For 10 crystals that contain caesium I calculated the minimum optical phonon frequency, maximum zone-centre phonon frequency without LO shift and mean nearest-neighbour distance with SevenNet-l3i5, using SevenNet 0.13.0. The results are in the table below.

\begin{tabular}{lrrr}
\hline
crystal & min. optical phonon at Γ (cm⁻¹) & max. phonon at Γ, no LO shift (cm⁻¹) & mean nearest-neighbour distance (Å) \\
\hline
CsB3C5 (Amm2) & 53 & 1349.2 & 1.6691 \\
CsZr2InO6 (P4/mmm) & -184 & 744.7 & 2.2496 \\
CsScTeSe (Pmm2) & 32 & 228.4 & 2.8885 \\
Cs2Zn3N2O (P6/mmm) & -131 & 759.2 & 2.4458 \\
CsLuSn2O6 (I-42m) & -180 & 637.9 & 2.2074 \\
CsHfSb (P4/nmm) & 30 & 166.6 & 3.1932 \\
Cs2LiLuCl6 (R-3m) & 27 & 295.9 & 2.8143 \\
Cs4AgF5 (C2/m) & 34 & 421.0 & 2.5981 \\
CsLaSn2O6 (I-42m) & -116 & 620.8 & 2.2376 \\
CsLiCrO4 (F-43m) & -78 & 892.8 & 1.9608 \\
\hline
\end{tabular}

Sorting by maximum zone-centre phonon frequency without LO shift puts the crystals roughly, but not exactly, in order of falling mean nearest-neighbour distance. Cs2Zn3N2O does not fit the trend. Compared with CsLuSn2O6, its maximum zone-centre phonon frequency without LO shift is higher (759.2 cm⁻¹ against 637.9 cm⁻¹), while its mean nearest-neighbour distance is larger (2.4458 Å against 2.2074 Å). Mean nearest-neighbour distance ranges from 1.6691 Å for CsB3C5 up to 3.1932 Å for CsHfSb. If you see a negative frequency in this table, read it as imaginary. It tells us that the structure is not stable in the form I computed.